## Calculated electron affinity, mean nearest-neighbour distance and ionisation energy of films that contain silicon

For 13 films that contain silicon we give the electron affinity, mean nearest-neighbour distance and ionisation energy. All values were computed with PBEsol using VASP.

```
crystal          crystal structure                              film  electron affinity (eV)  mean nearest-neighbour distance (Å)  ionisation energy (eV)
Si3Cl(111)                       –  9 Å, H-capped, Cl at the surface                     4.8                               2.2078                     5.6
Si5S2O8(001)                     –             9 Å, S at the surface                     4.2                               1.6622                     7.1
Si2CN4(100)                   Aea2                             5.5 Å                     2.9                               1.4646                     6.5
Zr3Si3S4O8(001)                  –             8 Å, S at the surface                     4.7                               1.8403                     6.0
Si2N2O(010)                 Cmc2_1                             8.3 Å                     3.6                               1.6492                     6.6
Si3GeC2(100)                  Imm2                             6.4 Å                     4.8                               1.9215                     5.1
SiO2(0001)                  P3_221                            16.4 Å                     4.6                               1.6062                     8.4
ZrSiO4(110)               I4_1/amd                             7.0 Å                     3.6                               1.7252                     7.8
SiSnC(11-20)                  P3m1                             3.6 Å                     4.1                               2.0139                     5.1
NaAlSi(100)                 P4/nmm                             4.1 Å                     2.8                               2.5928                     3.2
Mg3BeSi2(111)                    –           15 Å, Be at the surface                     4.6                               2.6812                     4.8
MgSiAs2(110)                 I-42d                            10.5 Å                     4.3                               2.3920                     5.2
ZrSiC2(11-20)                 P3m1                             6.6 Å                     3.7                               1.9418                     3.9
```

Mg3BeSi2(111) has the largest mean nearest-neighbour distance in the table (2.6812 Å) and Si2CN4(100) the smallest (1.4646 Å). On the whole, the mean nearest-neighbour distance is smaller where the ionisation energy is higher. Compare ZrSiO4(110) with Si2CN4(100): the ionisation energy is 7.8 eV and 6.5 eV respectively, so ZrSiO4(110) has the higher ionisation energy, yet its mean nearest-neighbour distance is larger (1.7252 Å against 1.4646 Å). The tendency also fails for MgSiAs2(110) and ZrSiC2(11-20). Although MgSiAs2(110) has the higher ionisation energy of the two (5.2 eV, against 3.9 eV for ZrSiC2(11-20)), its mean nearest-neighbour distance is larger: 2.3920 Å as opposed to 1.9418 Å.